This table gives mean nearest-neighbour distance and density for 8 crystals that contain antimony. The values are not measured. They were calculated with PET-MAD-S 1.6+D3(BJ), using UPET. The column with the mean atomic mass was not calculated. It is obtained from the formula of each crystal.

```
crystal      structure  mean nearest-neighbour distance (Å)  mean atomic mass (u)  density (g/cm³)
BaMg2Sb2         P-3m1                                 3.01                 85.89            4.481
BiSbTe2Se         C2/m                                 2.96                132.98            6.919
Bi3SbTe3Se3         Cm                                 2.91                136.84            7.238
BiSbTeSe2          R3m                                 2.90                123.26            6.885
ScSbTe2Se          R3m                                 2.84                100.18            5.744
NaSbBr2Cl2          Pm                                 2.72                 62.58            3.564
AlGa4Sb3As2         Cm                                 2.53                 82.10            5.252
Li3Zn2SbO6        C2/m                                 2.04                 30.78            5.430
```

The mean atomic mass and the mean nearest-neighbour distance tend to rise together: a higher mean atomic mass usually goes with a larger mean nearest-neighbour distance. The tendency does not hold for Bi3SbTe3Se3 and BaMg2Sb2. For Bi3SbTe3Se3, the mean atomic mass is 136.84 u and the mean nearest-neighbour distance is 2.91 Å. For BaMg2Sb2, they are 85.89 u and 3.01 Å. So Bi3SbTe3Se3 has the higher mean atomic mass but the smaller mean nearest-neighbour distance. Of all crystals in the table, BaMg2Sb2 has the largest mean nearest-neighbour distance and Li3Zn2SbO6 the smallest.

These calculations say nothing about whether every crystal listed can actually be made. Some are known only from calculations.